**Properties of crystals that contain calcium: density, mean nearest-neighbour distance and band gap**

This table contains density, mean nearest-neighbour distance and band gap of 14 crystals that contain calcium, computed at the vdW-DF-cx level with SIESTA 5.4.2. The mean atomic mass is derived from the chemical formula rather than from the calculations.

| crystal | mean atomic mass (u) | density (g/cm³) | mean nearest-neighbour distance (Å) | band gap (eV) |
|---|---|---|---|---|
| CaSn3 (Cu3Au type) | 99.1 | 6.2 | 3.3548 | 0.0 |
| CaMg2Sn2S5 (I4/mmm) | 48.6 | 3.7 | 2.6780 | 0.0 |
| CaPd5 (P6/mmm) | 95.4 | 9.0 | 2.7150 | 0.0 |
| Ca2HfSnO6 (C2/m) | 47.3 | 6.1 | 2.1199 | 3.6 |
| KCaCO3F (P-6m2) | 22.6 | 2.6 | 1.7822 | 4.6 |
| CaRh2P2 (I4/mmm) | 61.6 | 6.5 | 2.4665 | 0.0 |
| CaSi2 (I4_1/amd) | 32.1 | 2.6 | 2.5678 | 0.0 |
| BaCaHf2O6 (P4mm) | 63.0 | 7.4 | 2.1677 | 3.4 |
| Ca2GeO4 (I4/mmm) | 31.0 | 4.3 | 1.9977 | 2.8 |
| Ca2PH (P3m1) | 28.0 | 1.9 | 2.5127 | 1.6 |
| CaCdF4 (P4/mmm) | 38.1 | 4.8 | 2.3450 | 4.3 |
| Ca2TaInO6 (P4/mmm) | 47.2 | 5.8 | 2.1265 | 1.1 |
| CaZnTe2 (R-3m) | 90.2 | 5.4 | 2.9769 | 0.5 |
| CaAuAs (P6_3/mmc) | 104.0 | 7.8 | 2.7870 | 0.0 |

The crystals Ca2HfSnO6 and Ca2TaInO6 have nearly the same mean nearest-neighbour distance (2.1199 Å and 2.1265 Å) but clearly different values of band gap (3.6 eV and 1.1 eV). Where the mean nearest-neighbour distance is larger, the band gap is usually smaller. An exception is seen for CaZnTe2 and CaRh2P2: CaZnTe2 has the larger mean nearest-neighbour distance of the two (2.9769 Å against 2.4665 Å), yet its band gap is larger (0.5 eV against 0.0 eV).